## Computed lattice parameter a and net spin moment per atom: crystals of space group Im-3m that contain silicon

We calculated the lattice parameter a and net spin moment per atom for 9 crystals of space group Im-3m that contain silicon and collected the results in the table below. The method was PBE, and the program was VASP.

| crystal | a (Å) | net moment per atom (μB) |
|---|---|---|
| V4Ir7Si6 | 7.87 | 0.31 |
| Y3Fe6Si2 | 8.83 | 0.90 |
| Ni3Si4Ge3 | 8.32 | 0.00 |
| Y3Ni6Si2 | 8.77 | 0.00 |
| Zr4Fe6CoSi6 | 7.77 | 0.29 |
| Mn4Co6IrSi6 | 7.46 | 0.77 |
| La4Ni6Rh6Si | 8.27 | 0.14 |
| La4Fe7Si6 | 8.40 | 0.24 |
| Al3Co3Si4 | 8.10 | 0.00 |

The 3 crystals that contain nickel had a mean net spin moment per atom of 0.05 μB. For the other crystals the mean was 0.42 μB. In this set of crystals, the lattice parameter a told us little about the net spin moment per atom. We saw no clear pattern between them.